Computed formation energy, lattice parameter a, density and lattice parameter b for crystals of space group Pmn2_1

The table lists the formation energy, lattice parameter a, density and lattice parameter b of 6 crystals of space group Pmn2_1, as calculated with AM05 in VASP 6.6.1.

```
crystal	formation energy (eV/atom)	a (Å)	density (g/cm³)	b (Å)
GaInSe2	-0.45	3.965	5.8	4.705
AlInSe2	-0.51	3.949	5.0	4.717
TaNiSi2	-0.45	4.009	9.5	5.274
TiNiSi2	-0.68	3.790	5.4	5.400
HfNiSi2	-0.70	3.842	8.9	5.587
ZrNiSi2	-0.77	3.851	6.1	5.621
```

Crystals with a higher formation energy mostly have a larger lattice parameter a as well. Not all crystals follow this pattern. For TiNiSi2, the formation energy is −0.68 eV/atom and thus higher than the −0.77 eV/atom of ZrNiSi2, while the lattice parameter a of TiNiSi2 (3.790 Å) is smaller than that of ZrNiSi2 (3.851 Å).

At the top of the range in lattice parameter a stands TaNiSi2 with 4.009 Å. At the bottom stands TiNiSi2 with 3.790 Å. No monotonic trend in lattice parameter a is found down the group in the series TiNiSi2 3.790 Å, ZrNiSi2 3.851 Å, HfNiSi2 3.842 Å, in which only one element is varied.